For this report I calculated the change in volume per atom, maximum gap near the Fermi level and distance to the site's neighbours of 15 arsenic-doped crystals, using PBE in the unnamed plane-wave code, and the results are gathered in the table below.

```
crystal     crystal structure                      defect  change in volume (%)  max. gap near the Fermi level (eV)  mean distance to neighbours (Å)
SiO2                       P1  As-doped, cell of 24 atoms                  2.32                               2.452                             2.31
La2O3                   P-3m1  As-doped, cell of 30 atoms                  6.00                               2.338                             2.86
MgS                 rock salt  As-doped, cell of 32 atoms                  1.34                               2.128                             2.67
Sc2O3                    R-3c  As-doped, cell of 40 atoms                  4.04                               1.446                             2.50
TaNO                   P2_1/c  As-doped, cell of 24 atoms                  3.88                               1.143                             2.35
Ge3C5                   P-43m  As-doped, cell of 64 atoms                  0.23                               1.044                             1.96
AlGa2In2P5              I-4m2  As-doped, cell of 50 atoms                  0.45                               0.998                             2.61
ScGa2N3                P6_3mc  As-doped, cell of 48 atoms                  2.85                               0.790                             2.40
GaAlP2                    R3m  As-doped, cell of 28 atoms                  0.93                               0.710                             2.44
Si7Ge8Sn                   Cm  As-doped, cell of 32 atoms                  0.26                               0.256                             2.47
Sb4Te4SeS                  P1  As-doped, cell of 30 atoms                 -3.45                               0.254                             2.78
SnPbTeS                   R3m  As-doped, cell of 28 atoms                 -1.74                               0.250                             3.01
Ga4GeS8                  C2/m  As-doped, cell of 39 atoms                 -1.61                               0.241                             2.50
Pb4SeS3                  R-3m  As-doped, cell of 32 atoms                 -0.25                               0.237                             2.99
Si7Ge4Sn                   Cm  As-doped, cell of 24 atoms                 -0.07                               0.222                             2.54
```

Of the crystals in the table, As-doped SiO2 has the largest maximum gap near the Fermi level (2.452 eV) and As-doped Si7Ge4Sn has the smallest maximum gap near the Fermi level (0.222 eV). On the whole, crystals with a larger change in volume per atom also have a larger maximum gap near the Fermi level, although the pattern is not perfect. As-doped Si7Ge4Sn goes against this. Its change in volume per atom is larger than that of As-doped Sb4Te4SeS (-0.07 % against -3.45 %), yet its maximum gap near the Fermi level is smaller (0.222 eV against 0.254 eV). For the 4 crystals that contain oxygen, the average maximum gap near the Fermi level comes to 1.845 eV, against 0.648 eV for the remaining crystals.